Computed maximum atomic spin moment and gap between filled and empty levels, point defects in crystals that contain magnesium

The table lists the maximum atomic spin moment and gap between filled and empty levels of 7 point defects in crystals that contain magnesium, calculated with LDA in VASP. All crystal structures had first been relaxed with HSE06.

| crystal | crystal structure | defect | max. spin moment of an atom (μB) | gap between filled and empty levels (eV) |
|---|---|---|---|---|
| MgGeN2 | Pna2_1 | Bi-doped, cell of 32 atoms | 0.17 | 0.000 |
| La2MgHfO6 | P2_1/c | 8.33% N | 0.48 | 0.070 |
| Mg2PN3 | Cmc2_1 | Se-doped, cell of 36 atoms | 0.13 | 0.028 |
| MgSiO3 | C2/c | B-doped, cell of 40 atoms | 0.54 | 0.258 |
| MgSe | wurtzite | Bi-doped, cell of 48 atoms | 0.32 | 0.210 |
| Mg2AsN3 | Cmc2_1 | Se-doped, cell of 48 atoms | 0.21 | 0.049 |
| MgTe | R3m | Bi-doped, cell of 42 atoms | 0.26 | 0.000 |

Those that contain nitrogen, 3 in all, average 0.026 eV in gap between filled and empty levels. The remaining crystals average 0.135 eV. As a tendency, the gap between filled and empty levels is larger where the maximum atomic spin moment is larger. Bi-doped MgTe breaks this tendency: its maximum atomic spin moment is larger than that of Se-doped Mg2PN3 (0.26 μB against 0.13 μB), yet its gap between filled and empty levels is smaller (0.000 eV against 0.028 eV).